Calculated minimum optical phonon frequency, minimum direct gap, bulk modulus and Young's modulus across crystals of three elements

The table below collects the calculated minimum optical phonon frequency, minimum direct gap, bulk modulus and Young's modulus of 15 crystals of three elements, obtained with PBEsol in the unnamed plane-wave code.

| crystal | min. optical phonon at Γ (cm⁻¹) | minimum direct gap (eV) | bulk modulus (GPa) | Young's modulus (GPa) |
|---|---|---|---|---|
| KAgTe (P4/nmm) | 15.3 | 0.7 | 26.04 | 31.13 |
| MgCd4Te5 (R3m) | 20.4 | 0.9 | 40.21 | 36.59 |
| Pb7Te2S5 (C2/m) | 21.7 | 0.2 | 53.21 | 74.56 |
| ZnCd3Te4 (P3m1) | 24.1 | 0.7 | 42.54 | 40.66 |
| PdPtBr4 (Pc) | 32.3 | 1.0 | 10.85 | 17.03 |
| LaH2F (P6/mmm) | 52.6 | 2.3 | 59.36 | 59.98 |
| SrCu2S2 (I4/mmm) | 80.4 | 1.0 | 81.02 | 81.24 |
| Al4AsP3 (Cm) | 86.5 | 1.6 | 83.11 | 112.50 |
| CaZnO2 (R-3m) | 88.7 | 2.2 | 144.40 | 139.56 |
| Zr3Ge3N8 (Imm2) | 94.6 | 1.2 | 182.43 | 178.66 |
| SrCa2As2 (P-3m1) | 96.8 | 1.7 | 39.48 | 55.07 |
| GeSnO4 (Cmmm) | 115.5 | 1.0 | 210.68 | 271.03 |
| NaBiO3 (R3c) | 146.9 | 0.6 | 99.72 | 144.85 |
| CaLiP (P-62m) | 149.9 | 1.3 | 53.09 | 102.47 |
| HfRhP (half-Heusler) | 213.6 | 1.0 | 179.94 | 160.46 |

A higher Young's modulus is, for the most part, accompanied by a higher bulk modulus. One exception is CaLiP: its Young's modulus is higher than that of LaH2F (102.47 GPa against 59.98 GPa), yet its bulk modulus, 53.09 GPa, is lower than that of LaH2F, 59.36 GPa. On average, the Young's modulus is 185.15 GPa for the 3 crystals that contain oxygen, against 79.20 GPa for the rest.